## Calculated net spin moment per atom and density of crystals that contain iron

The following table gives the calculated net spin moment per atom and density for each of 15 crystals that contain iron. All values were obtained with PBE in VASP.

```
crystal,net moment per atom (μB),density (g/cm³)
MnFePdPt5 (Amm2),1.086,16.5
Fe6PtGe (P4/mmm),1.823,10.0
FeCoNi (Pmm2),1.594,8.6
Fe2CoNi (Imm2),1.813,8.4
Mn2FeGe (Ama2),1.245,8.3
NbMnFe4 (P-6m2),1.657,8.1
BaFeHgAs2 (I-4m2),0.000,7.4
Fe3Si (Pm-3n),1.600,7.1
TlFe3Se3 (P6_3/m),0.867,6.9
BaHfFe2O6 (R3),0.000,6.8
GaFeSb2O6 (R3),0.500,5.8
GaFeO3 (cubic perovskite),0.529,5.5
LaAl2FeO6 (P4/mmm),0.500,5.5
GaFe3O6 (R3),0.500,5.4
FeS (zinc blende),0.265,4.8
```

The density ranges from 4.8 g/cm³ for FeS to 16.5 g/cm³ for MnFePdPt5. A general tendency may be observed here: the higher the density, the larger, as a rule, the net spin moment per atom. Consider, as a counterexample, BaFeHgAs2 and GaFeO3. The density is 7.4 g/cm³ for BaFeHgAs2 and 5.5 g/cm³ for GaFeO3, whereas the net spin moment per atom is 0.000 μB and 0.529 μB, so the net spin moment per atom of BaFeHgAs2 is smaller despite its higher density. Consider, too, MnFePdPt5 and NbMnFe4. Here MnFePdPt5 has the higher density, 16.5 g/cm³ against 8.1 g/cm³, while its net spin moment per atom of 1.086 μB is smaller than that of NbMnFe4 (1.657 μB). With densities of 6.9 g/cm³ and 6.8 g/cm³, TlFe3Se3 and BaHfFe2O6 are almost alike in this respect, yet the net spin moment per atom is 0.867 μB for the one and 0.000 μB for the other. For the 3 crystals that contain manganese, the mean density amounts to 11.0 g/cm³, compared with 6.8 g/cm³ for the remainder of the table. As a rule, PBE gives slightly too large volumes and therefore slightly too low densities. Calculations such as these cannot tell us whether every crystal listed can actually be made, and some are known only on paper.